## Crystals of space group P-6m2: volume per atom, density and minimum direct gap

Below are volume per atom, density and minimum direct gap for 11 crystals of space group P-6m2. The values were computed with optB88-vdW, using SIESTA.

| crystal | volume per atom (Å³) | density (g/cm³) | minimum direct gap (eV) |
|---|---|---|---|
| BN | 8.82 | 2.3 | 4.35 |
| AlBN2 | 11.27 | 2.4 | 2.96 |
| La2MgP2Te | 34.55 | 3.9 | 1.52 |
| La2ZnP2Te | 33.68 | 4.4 | 1.50 |
| GeSiC2 | 15.61 | 3.3 | 1.48 |
| WMoS4 | 18.44 | 6.1 | 1.46 |
| WMoO4 | 11.46 | 8.3 | 1.24 |
| WMoSe4 | 21.38 | 7.7 | 1.21 |
| WMoTe4 | 26.87 | 8.1 | 0.82 |
| WTeSe | 23.79 | 9.1 | 0.45 |
| ZnSnS2 | 27.52 | 3.7 | 0.43 |

Crystals with a larger minimum direct gap mostly have a lower density. One exception: WMoO4, with minimum direct gap 1.24 eV, has a density of 8.3 g/cm³, while ZnSnS2, with minimum direct gap 0.43 eV, has 3.7 g/cm³. So WMoO4 has the larger minimum direct gap but its density is higher. Compared with GeSiC2, La2MgP2Te too has the larger minimum direct gap (1.52 eV against 1.48 eV) but a density that is higher (3.9 g/cm³ against 3.3 g/cm³). Although GeSiC2 and WMoS4 are nearly equal in minimum direct gap, at 1.48 eV and 1.46 eV, their density differs clearly, at 3.3 g/cm³ and 6.1 g/cm³. Minimum direct gap ranges from 0.43 eV for ZnSnS2 to 4.35 eV for BN. The mean minimum direct gap is 1.04 eV among the 5 crystals that contain tungsten and 2.04 eV among the others.